All c-axis Drude plasma energy and c-axis product of resistivity and mean free path values for the 13 crystals of space group R-3m below were calculated in the unnamed code at the PBEsol level.

\begin{tabular}{lrr}
\hline
crystal & c-axis Drude plasma energy (eV) & c-axis product of resistivity and mean free path (×10⁻¹⁶ Ω m²) \\
\hline
Hf2C & 3.7 & 16.7 \\
TiVC2 & 4.9 & 9.8 \\
TiNbC2 & 5.9 & 9.6 \\
Li3Al2 & 5.1 & 18.9 \\
Ti2Mo3 & 4.8 & 9.5 \\
Ti2AlN & 3.7 & 14.3 \\
TiTaC2 & 6.3 & 9.1 \\
ZrAlC2 & 5.2 & 8.8 \\
W3Mo2 & 7.9 & 7.4 \\
HfTiC2 & 3.7 & 22.1 \\
Sc2C & 1.1 & 85.4 \\
Li3Ga2 & 5.2 & 17.9 \\
Zr2AlN & 4.0 & 16.0 \\
\hline
\end{tabular}

In general, a higher c-axis Drude plasma energy goes along with a smaller c-axis product of resistivity and mean free path in this set. This is not without exceptions. Li3Al2, whose c-axis Drude plasma energy of 5.1 eV is higher than that of Ti2AlN (3.7 eV), has a c-axis product of resistivity and mean free path of 18.9 ×10⁻¹⁶ Ω m², which is larger than the 14.3 ×10⁻¹⁶ Ω m² of Ti2AlN.